For 12 crystals of three elements, the Fermi velocity and density were computed at the r2SCAN level with the unnamed code. The results are collected in the table.

| crystal | structure | mean Fermi velocity (×10⁵ m/s) | density (g/cm³) |
|---|---|---|---|
| AlCuRu2 | I-4m2 | 2.7 | 9.252 |
| CuPtMo2 | P4mm | 3.0 | 12.744 |
| LaZn2Re | P4/mmm | 3.3 | 10.107 |
| Hf2CoCu | P4/mmm | 3.6 | 12.468 |
| Nb2CN | Pmm2 | 3.8 | 7.865 |
| Hf2CuPt | P4/mmm | 3.8 | 14.674 |
| InBiS2 | P-6m2 | 4.1 | 5.587 |
| MnNi2P | Heusler | 4.2 | 7.463 |
| Ti2CO | R-3m | 4.7 | 5.143 |
| Ni2SbAs | P-6m2 | 6.3 | 8.330 |
| HfTiB2 | P4/mmm | 6.5 | 7.976 |
| TaW2Mo | Heusler | 8.1 | 16.471 |

Among the crystals listed, TaW2Mo has the highest density, at 16.471 g/cm³, and Ti2CO the lowest, at 5.143 g/cm³. Within this set of crystals, the density shows no evident dependence on the Fermi velocity. The mean density amounts to 12.284 g/cm³ among the 4 crystals that contain copper and to 8.618 g/cm³ among the rest.